The 8 crystals of two elements in this table are compared by Young's modulus and volume per atom. The calculations used PW91 and were run in Quantum ESPRESSO.

| crystal | Young's modulus (GPa) | volume per atom (Å³) |
|---|---|---|
| HfN (rock salt) | 395.42 | 11.71 |
| CoSi2 (fluorite) | 174.67 | 12.86 |
| InN (rock salt) | 237.54 | 12.96 |
| AuPt (CsCl type) | 82.42 | 16.76 |
| YS (rock salt) | 112.24 | 21.14 |
| YIn3 (Cu3Au type) | 63.07 | 25.19 |
| InP (zinc blende) | 79.03 | 26.46 |
| LaIn3 (Cu3Au type) | 69.27 | 27.58 |

LaIn3 has the largest volume per atom in the table (27.58 Å³). The smallest volume per atom is found for HfN (11.71 Å³). As a rule, a higher Young's modulus goes with a smaller volume per atom, though not in every case. InN and CoSi2 run against this tendency. Although the Young's modulus of InN is higher, 237.54 GPa as against 174.67 GPa, its volume per atom (12.96 Å³) is larger than that of CoSi2 (12.86 Å³). Of the crystals in the table, 4 contain indium. Their mean volume per atom is 23.05 Å³, against 15.62 Å³ for the remaining crystals.